This log entry collects the band gaps of 8 crystals of three elements, calculated at the PBEsol0 level in PySCF. Structures were relaxed beforehand with PBE+D3(BJ). The mean atomic mass is not a calculated result but follows directly from the formula.

| crystal | structure | band gap (eV) | mean atomic mass (u) |
|---|---|---|---|
| AlBN2 | P-6m2 | 4.2 | 16 |
| Al4Se3S | P3m1 | 2.4 | 47 |
| Ga4Se3S | P3m1 | 2.3 | 68 |
| SiSeS | P3m1 | 2.0 | 46 |
| AlCuBr4 | Cmmm | 1.9 | 68 |
| In4Se3S | P3m1 | 1.7 | 91 |
| AlAuBr4 | Cmmm | 1.5 | 91 |
| In2TeSe | R3m | 0.9 | 109 |

Crystals with a higher mean atomic mass tend to have a smaller band gap, though not in every case. Compared with SiSeS, Al4Se3S has a higher mean atomic mass, 47 u against 46 u, and nevertheless a larger band gap, 2.4 eV against 2.0 eV.